Table of minimum direct gap and Young's modulus for crystals of space group P-1

This data set holds 13 crystals of space group P-1 with their minimum direct gap and Young's modulus, all calculated with r2SCAN+D3(BJ) using the unnamed plane-wave code.

```
crystal     minimum direct gap (eV)  Young's modulus (GPa)
PH2C8SF3                        1.8                     18
HgH4C3NCl2                      3.1                     16
H16C11S2                        2.0                     10
PH2SeC8F3                       1.7                     17
HgH4C3NF2                       2.8                     24
HgH4C3I2N                       2.6                     11
H16Se2C11                       1.7                     12
H6Se4C13                        1.9                     13
HgH4C3Br2N                      2.9                     13
PTeH2C8F3                       1.3                     14
PH13C16O2                       1.3                     15
PH2C8OF3                        1.7                     16
Te2H16C11                       0.9                     11
```

Across these crystals, the Young's modulus and the minimum direct gap varied without any clear relation to each other. Of all entries, HgH4C3NCl2 had the largest minimum direct gap, at 3.1 eV, and Te2H16C11 the smallest, at 0.9 eV. Of the crystals in the table, 4 contain mercury. Their mean minimum direct gap was 2.9 eV, against 1.6 eV for the others.